## Calculated Young's modulus and transverse speed of sound: crystals that contain ruthenium

Here we have 10 crystals that contain ruthenium, and for each one the table lists the Young's modulus and transverse speed of sound, all calculated with r2SCAN in the unnamed code.

```json
[
  {"crystal": "Al4NiPtIrRu (Pmmm)", "Young's modulus (GPa)": 260.81, "transverse speed of sound (km/s)": 3.12},
  {"crystal": "Zr3RuN4 (I4/mmm)", "Young's modulus (GPa)": 298.14, "transverse speed of sound (km/s)": 3.84},
  {"crystal": "Al6Cu3PtRu2 (P4/mmm)", "Young's modulus (GPa)": 199.16, "transverse speed of sound (km/s)": 3.13},
  {"crystal": "Al4CoRu3 (Im-3m)", "Young's modulus (GPa)": 299.81, "transverse speed of sound (km/s)": 3.95},
  {"crystal": "RuAs2 (Pnnm)", "Young's modulus (GPa)": 288.36, "transverse speed of sound (km/s)": 3.81},
  {"crystal": "Sc2AlRu (P4/mmm)", "Young's modulus (GPa)": 165.24, "transverse speed of sound (km/s)": 3.57},
  {"crystal": "RuO2 (Pa-3)", "Young's modulus (GPa)": 421.60, "transverse speed of sound (km/s)": 4.60},
  {"crystal": "AuRu (WC type)", "Young's modulus (GPa)": 157.34, "transverse speed of sound (km/s)": 1.88},
  {"crystal": "Al6Co3PtRu2 (P4/mmm)", "Young's modulus (GPa)": 286.46, "transverse speed of sound (km/s)": 3.74},
  {"crystal": "FeCoRuGe (F-43m)", "Young's modulus (GPa)": 223.56, "transverse speed of sound (km/s)": 2.96}
]
```

Of all the crystals here, RuO2 gives the highest Young's modulus, 421.60 GPa, and AuRu the lowest Young's modulus, 157.34 GPa. On the whole, transverse speed of sound and Young's modulus go up together, in the sense that crystals whose transverse speed of sound is higher mostly have a higher Young's modulus. Take Sc2AlRu and Al4NiPtIrRu, though. The transverse speed of sound of Sc2AlRu is higher, 3.57 km/s to 3.12 km/s, but its Young's modulus, at 165.24 GPa, is lower than the 260.81 GPa of Al4NiPtIrRu. Whether all of these crystals can be made is not something these calculations show, and some are known only on paper.